# Crystals that contain nickel and their density of states near the Fermi level and formation energy

For 11 crystals that contain nickel we ran PBE calculations in SIESTA 5.4.2. The table shows the resulting density of states near the Fermi level and formation energy. The mean atomic mass in the table is not a calculated result. It follows directly from the formula. Keep in mind that not every crystal listed here has necessarily been made. Some are known only from calculations, and these calculations cannot show whether they can be made.

```
crystal     structure  mean atomic mass (u)  DOS within 0.2 eV of the Fermi level (states/eV per atom)  formation energy (eV/atom)
NiPdIr2Si4         Pm                 82.74                                                        0.3                     -0.6010
NiPd2PtSi4         Pm                 72.37                                                        0.3                     -0.5226
Al3Ni5Ge2      P4/mmm                 51.97                                                        0.4                     -0.4146
CoNiSi4        P4/mmm                 38.33                                                        0.2                     -0.4069
Al3NiAg3           Cm                 66.18                                                        0.3                     -0.1883
Al6NiCu         P-6m2                 35.52                                                        0.5                     -0.1155
NiCuGe2          Pnnm                 66.87                                                        0.4                     -0.0455
Mn2FeNi4Pt       P4mm                 74.45                                                        0.9                     -0.0423
NiCu2Sn          Cmcm                 76.12                                                        0.5                     -0.0057
NiCu3Ir2        P-3m1                105.63                                                        1.1                      0.0569
Ni2BiSb         P-6m2                112.03                                                        0.7                      0.0634
```

Among these crystals, NiCu3Ir2 has the highest density of states near the Fermi level (1.1 states/eV per atom) and CoNiSi4 the lowest (0.2 states/eV per atom). Crystals with a higher density of states near the Fermi level tend to have a higher formation energy as well, though not in every case. The tendency does not hold for NiPdIr2Si4 and CoNiSi4. The density of states near the Fermi level of NiPdIr2Si4 is 0.3 states/eV per atom and that of CoNiSi4 is 0.2 states/eV per atom, but the formation energy of NiPdIr2Si4 (-0.6010 eV/atom) is lower than that of CoNiSi4 (-0.4069 eV/atom). Another exception is Al3Ni5Ge2: it has a higher density of states near the Fermi level than Al3NiAg3 (0.4 states/eV per atom versus 0.3 states/eV per atom), but its formation energy is lower (-0.4146 eV/atom versus -0.1883 eV/atom). Crystals that contain silicon (3 of them) have a mean density of states near the Fermi level of 0.3 states/eV per atom, whereas the other crystals average 0.6 states/eV per atom.